# Calculated volume per atom and density of crystals that contain germanium

We calculated the volume per atom and density of 8 crystals that contain germanium with AM05, using SIESTA 5.4.2, and collect the results in the table below. The mean atomic mass listed in the table is not a calculated quantity but follows directly from the chemical formula.

| crystal | structure | mean atomic mass (u) | volume per atom (Å³) | density (g/cm³) |
|---|---|---|---|---|
| Na2GeO3 | Cmc2_1 | 27.77 | 14.3 | 3.23 |
| SiGe | I-4m2 | 50.36 | 16.6 | 5.04 |
| SiGeO4 | P-42_1m | 27.45 | 8.7 | 5.21 |
| BaGe | Cmcm | 104.98 | 32.3 | 5.40 |
| SiGe4Sn5 | R3m | 91.22 | 29.1 | 5.20 |
| Ge3C | P-4m2 | 57.48 | 17.2 | 5.54 |
| CaCo2Ge2 | I4/mmm | 60.64 | 15.6 | 6.44 |
| Li2GeSe3 | Imm2 | 53.90 | 24.1 | 3.71 |

For the majority of entries, a crystal whose volume per atom is larger than that of another also has a higher mean atomic mass. For Li2GeSe3 and CaCo2Ge2 the trend is reversed: Li2GeSe3 has the larger volume per atom of the two (24.1 Å³ against 15.6 Å³), while its mean atomic mass is lower (53.90 u against 60.64 u). Among the crystals considered, BaGe has the largest volume per atom (32.3 Å³), whereas SiGeO4 has the smallest volume per atom (8.7 Å³).